Here you find 9 point defects in crystals that contain magnesium with their maximum gap near the Fermi level, maximum shift of a host atom and outward shift of the neighbours, each calculated with PBE in VASP.

```
crystal	crystal structure	defect	max. gap near the Fermi level (eV)	max. shift of a host atom (Å)	mean outward shift of neighbours (Å)
MgZnTeSe	P3m1	Mg-on-Zn antisite, cell of 36 atoms	0.6	0.1	0.08
MgCd2O3	P-3m1	Cd vacancy, cell of 23 atoms	0.7	0.1	0.12
Mg3Al2N4	C2/c	Al-on-Mg antisite (6-fold site), cell of 36 atoms	2.4	0.2	-0.04
YbMg2Bi2	P-3m1	Mg vacancy, −1.2% biaxial strain in the (0001) plane, cell of 29 atoms	0.4	0.2	-0.11
Mg3Zn4O7	R3m	Zn vacancy (site 2 of 4), cell of 41 atoms	1.3	0.3	0.25
MgCd2Te2Se	P3m1	Mg vacancy, cell of 23 atoms	1.1	0.3	-0.02
Mg2SnBr6	–	Mg vacancy, sheet, cell of 26 atoms	2.1	0.6	0.27
Mg2VBiO6	Pnma	Bi-on-V antisite, cell of 40 atoms	1.4	0.7	0.21
La2MgGeO6	Pmm2	O vacancy (site 1 of 5), cell of 29 atoms	3.0	0.7	-0.53
```

Knowing the maximum shift of a host atom of a crystal here tells you little about its outward shift of the neighbours. The outward shift of the neighbours is largest for the Mg vacancy in Mg2SnBr6, at 0.27 Å, and smallest for the O vacancy in La2MgGeO6, at -0.53 Å.